We calculate the density, mean nearest-neighbour distance and maximum atomic spin moment of 7 crystals that contain tin with WC in GPAW and collect the values in the table below. The mean atomic mass does not come from the calculations. It follows from the formula.

| crystal | density (g/cm³) | mean nearest-neighbour distance (Å) | mean atomic mass (u) | max. spin moment of an atom (μB) |
|---|---|---|---|---|
| Fe6SiGeSn (P-6) | 8.0 | 2.39 | 61.6 | 2.28 |
| Fe6SiSn2 (P-62m) | 8.2 | 2.40 | 66.7 | 2.26 |
| Fe6SiSn (R-3m) | 8.4 | 2.37 | 60.2 | 2.48 |
| Fe3Sn (P6_3/mmc) | 8.9 | 2.51 | 71.6 | 2.18 |
| MnNi2Sn (Heusler) | 9.1 | 2.58 | 72.8 | 3.36 |
| CoSn (CsCl type) | 9.8 | 2.69 | 88.8 | 0.62 |
| MnPtSn (half-Heusler) | 10.6 | 2.65 | 122.9 | 3.53 |

The maximum atomic spin moment ranges from 0.62 μB for CoSn to 3.53 μB for MnPtSn. The density and the maximum atomic spin moment show no clear relation in this table.